# Data on crystals with the zinc-blende structure: cohesive energies

Calculated with r2SCAN in VASP 6.6.1, the cohesive energies of 12 crystals with the zinc-blende structure are set out below. Before these calculations, the crystal structures were relaxed with AFQMC. Unlike the other values, the mean atomic mass is fixed by the formula and was not calculated.

```
crystal  cohesive energy (eV/atom)  mean atomic mass (u)
ZnTe                           2.4                 96.49
CdSe                           2.6                 95.69
InP                            3.3                 72.90
ZnSe                           2.8                 72.18
BeTe                           3.5                 68.31
SnC                            4.7                 65.36
ZnS                            3.2                 48.72
BAs                            4.6                 42.87
BP                             5.3                 20.89
AlN                            5.8                 20.49
MgO                            5.1                 20.15
BN                             6.8                 12.41
```

The highest cohesive energy in the table belongs to BN, at 6.8 eV/atom, and the lowest to ZnTe, at 2.4 eV/atom. There is a general tendency for a higher mean atomic mass to be accompanied by a lower cohesive energy. Compare BeTe with ZnS: the mean atomic mass is 68.31 u for BeTe and 48.72 u for ZnS, so higher for BeTe, whereas the cohesive energy of BeTe, 3.5 eV/atom, is higher than that of ZnS, 3.2 eV/atom.